# Elastic constant C12 and Young's modulus of crystals of space group P3m1

The table below lists the elastic constant C12 and Young's modulus of 9 crystals of space group P3m1, calculated with Stillinger-Weber in LAMMPS 22 Jul 2025. Keep in mind that the mean atomic mass comes from the formula alone, not from the calculations.

| crystal | C12 (GPa) | mean atomic mass (u) | Young's modulus (GPa) |
|---|---|---|---|
| ZnCd5SeS5 | 39 | 72 | 99.07 |
| Zn4Te2SeS | 75 | 78 | 91.85 |
| ZnCd5Se4S2 | 37 | 84 | 84.51 |
| Zn4TeSe3 | 64 | 78 | 83.96 |
| Cd2Hg2TeS3 | 43 | 106 | 66.48 |
| Cd4Te2SeS | 32 | 102 | 64.20 |
| HgCdSe2 | 37 | 118 | 63.89 |
| Zn2CdHg3Te6 | 37 | 134 | 45.51 |
| Hg4Te2SeS | 39 | 146 | 43.88 |

As a rule, the mean atomic mass tends to be lower where the Young's modulus is higher. Against the tendency, the mean atomic mass of ZnCd5Se4S2 is higher than that of Zn4TeSe3 (84 u against 78 u), even though ZnCd5Se4S2 has the higher Young's modulus (84.51 GPa against 83.96 GPa). Averaged over the 4 crystals that contain mercury, the Young's modulus is 54.94 GPa. For the rest it is 84.72 GPa.